# Computed values of formation energy and band gap for crystals of space group R3m that contain chlorine

For 13 crystals of space group R3m that contain chlorine, the formation energy and band gap were calculated with PBE, using VASP, and are given below.

```
crystal      formation energy (eV/atom)  band gap (eV)
CdHgAsCl                          −0.28          0.000
Y2Ni3SbCl                         −0.52          0.000
Hg2AsCl                           −0.17          0.000
Hg2SbCl                           −0.18          0.000
Hg2BiCl                           −0.14          0.000
BaHfNCl                           −1.23          0.175
InTlGeI3Cl3                       −0.65          0.209
Tl2GeI3Cl3                        −0.70          0.217
Cs2SnI3Cl3                        −1.29          0.998
Cs2PtI3Cl3                        −1.11          1.189
Na3LiBr3Cl                        −1.64          4.267
SrCaBr3Cl                         −2.20          4.298
SrCaBrCl3                         −2.35          4.835
```

Where the formation energy was higher, the band gap was usually smaller. One counterexample was Tl2GeI3Cl3, whose formation energy of −0.70 eV/atom was higher than that of BaHfNCl, at −1.23 eV/atom. Its band gap, 0.217 eV, was nevertheless larger than the 0.175 eV found for BaHfNCl. The formation energy showed no steady trend down the group in the series Hg2AsCl −0.17 eV/atom, Hg2SbCl −0.18 eV/atom, Hg2BiCl −0.14 eV/atom. A mean formation energy of −2.06 eV/atom was found for the 3 crystals that contain bromine, compared with −0.63 eV/atom for the remaining ones. No crystal in the table had a formation energy above that of Hg2BiCl, which was −0.14 eV/atom, or below that of SrCaBrCl3, which was −2.35 eV/atom. Measured band gaps are usually larger than those calculated with PBE. Whether every crystal listed can actually be made was not shown by these calculations. Some exist only on paper.